## Distance to the site's neighbours and gap between filled and empty levels of cerium-doped crystals that contain oxygen

Here 7 cerium-doped crystals that contain oxygen appear with their distance to the site's neighbours and gap between filled and empty levels, each computed with PBEsol using the unnamed plane-wave code.

| crystal | crystal structure | defect | mean distance to neighbours (Å) | gap between filled and empty levels (eV) |
|---|---|---|---|---|
| Y2O3 | Ia-3 | Ce-doped, cell of 40 atoms | 2.3455 | 0.07 |
| Al2O3 | Pbcn | Ce-doped, cell of 40 atoms | 2.2857 | 0.02 |
| ZrO2 | P2_1/c | Ce-doped, cell of 24 atoms | 2.2623 | 2.11 |
| HfO2 | P2_1/c | Ce-doped, cell of 24 atoms | 2.2601 | 2.07 |
| Ta2O5 | C2/c | Ce-doped, cell of 42 atoms | 2.2218 | 0.00 |
| TiO2 | P4_2/mnm | Ce-doped, cell of 24 atoms | 2.1986 | 1.85 |
| SrTiO3 | cubic perovskite | Ce-doped, cell of 40 atoms | 2.1148 | 1.82 |

Across these crystals, the gap between filled and empty levels does not follow the distance to the site's neighbours in any clear way.